The table lists the maximum shift of a host atom and defect formation energy of 11 point defects in crystals that contain oxygen, calculated with SevenNet-0 in SevenNet.

```
crystal     crystal structure                                                                                        defect  max. shift of a host atom (Å)  defect formation energy (eV)
TaNbO3                     Cm                                           O vacancy (next to 1 Nb and 2 Ta), cell of 29 atoms                            0.1                           5.8
ZrTi2Pb3O9               P4mm                                                     O vacancy (site 1 of 6), cell of 29 atoms                            0.1                           5.4
LaAlO3                 I4/mcm                                                     O vacancy (site 1 of 2), cell of 39 atoms                            0.1                           7.1
Li3Al2GaO6               C2/m                                                           Li-on-Al antisite, cell of 36 atoms                            0.2                           6.1
CsOs2O6                 Fd-3m                                                                  Cs vacancy, cell of 35 atoms                            0.2                           3.2
MgHfTa2O8                  C2                                                             Hf interstitial, cell of 25 atoms                            0.4                           3.1
HfO2                 P4_2/nmc                   Hf interstitial, +2.25% biaxial strain in the (001) plane, cell of 25 atoms                            0.4                           5.1
GeO2                     Pbcn                                                              O interstitial, cell of 25 atoms                            0.5                           3.2
ZrHfO4                 I4_1md                                                              O interstitial, cell of 25 atoms                            0.7                           1.3
SnO2                 P4_2/mnm                                                              O interstitial, cell of 25 atoms                            0.7                           2.3
SiGeO4                   Cmmm  O vacancy (next to 1 Ge and 2 Si), +1.6% biaxial strain in the (001) plane, cell of 23 atoms                            0.8                           4.5
```

The highest defect formation energy in the table belongs to the O vacancy in LaAlO3, the lowest defect formation energy to the O interstitial in ZrHfO4. As a tendency, the maximum shift of a host atom is smaller in those crystals whose defect formation energy is higher. The O vacancy in SiGeO4 and the Hf interstitial in MgHfTa2O8 go against this tendency: the O vacancy in SiGeO4 has the higher defect formation energy of the two (4.5 eV against 3.1 eV), yet its maximum shift of a host atom, 0.8 Å, is larger than that of the Hf interstitial in MgHfTa2O8, 0.4 Å.

The defect energies apply to neutral defects, with atoms exchanged with the pure elements.